The following data cover 8 nitrogen-doped crystals that contain sulfur. Their substitution energy and change in volume per atom were calculated with MACE-MPA-0, using MACE.

| crystal | crystal structure | defect | substitution energy (eV) | change in volume (%) |
|---|---|---|---|---|
| Nb2CS | P6_3/mmc | N-doped, cell of 32 atoms | -0.776 | -0.7 |
| SrS | rock salt | N-doped, cell of 54 atoms | 3.760 | -0.7 |
| Cd3SeS2 | P-3m1 | N-doped, cell of 24 atoms | 3.164 | -0.8 |
| ZnCdSeS | P3m1 | N-doped, −1% biaxial strain in the (0001) plane, cell of 36 atoms | 2.625 | -1.2 |
| ZrSO | P2_13 | N-doped, cell of 24 atoms | 1.968 | -0.7 |
| Cu3AsS4 | I-42m | N-doped, cell of 32 atoms | 1.673 | -3.5 |
| Be3CdSe3S | R3m | N-doped, cell of 32 atoms | 0.973 | -3.3 |
| PdS | P4_2/m | N-doped, cell of 32 atoms | 3.323 | -2.6 |

There is no evident connection here between change in volume per atom and substitution energy. Each defect is neutral. Its energy is given for exchange of atoms with the pure elements.